For 13 films that contain gallium, the electron affinity, ionisation energy and band gap were obtained from PBE+D3(BJ) calculations carried out with VASP 6.6.1, and the results are collected in the following table. The atomic positions and cell shapes had been optimized beforehand with PBEsol.

```
crystal            crystal structure    film  electron affinity (eV)  ionisation energy (eV)  band gap (eV)
Al2GaP3(010)                    Imm2   5.8 Å                    4.99                    5.52           0.53
AlGaInAs3(11-20)                P3m1   4.1 Å                    3.62                    5.29           1.67
Al2GaSb2As(100)                 Imm2   4.2 Å                    3.69                    5.16           1.47
Ga2PN(11-20)                     R3m   7.0 Å                    4.24                    5.28           1.04
GaInSbAs(11-20)                  R3m   6.5 Å                    4.51                    4.72           0.21
AlGa2As3(11-20)                 P3m1   4.0 Å                    3.67                    5.33           1.65
Li2AlGaO4(010)                  C2/m   4.3 Å                    3.27                    5.31           2.04
GaAs(110)                zinc blende  12.1 Å                    4.00                    4.88           0.88
Ga2In3SbAs4(100)                Imm2   4.2 Å                    3.90                    4.88           0.97
Ga3SbAs2(100)                  I-4m2  10.3 Å                    4.07                    4.61           0.54
Ga2InSb2As(11-20)               P3m1   8.6 Å                    3.90                    4.63           0.73
GaBSbAs(11-20)                   R3m   7.7 Å                    4.27                    4.83           0.56
Ga3InP4(010)                      Cm   9.8 Å                    4.26                    5.26           1.00
```

The electron affinity ranges from 3.27 eV for Li2AlGaO4(010) to 4.99 eV for Al2GaP3(010). A larger electron affinity is usually accompanied by a smaller band gap in this table. Not every pair follows the trend. Ga2PN(11-20), whose electron affinity is larger than that of Ga2InSb2As(11-20) (4.24 eV versus 3.90 eV), has a band gap of 1.04 eV, which is larger than the 0.73 eV found for Ga2InSb2As(11-20).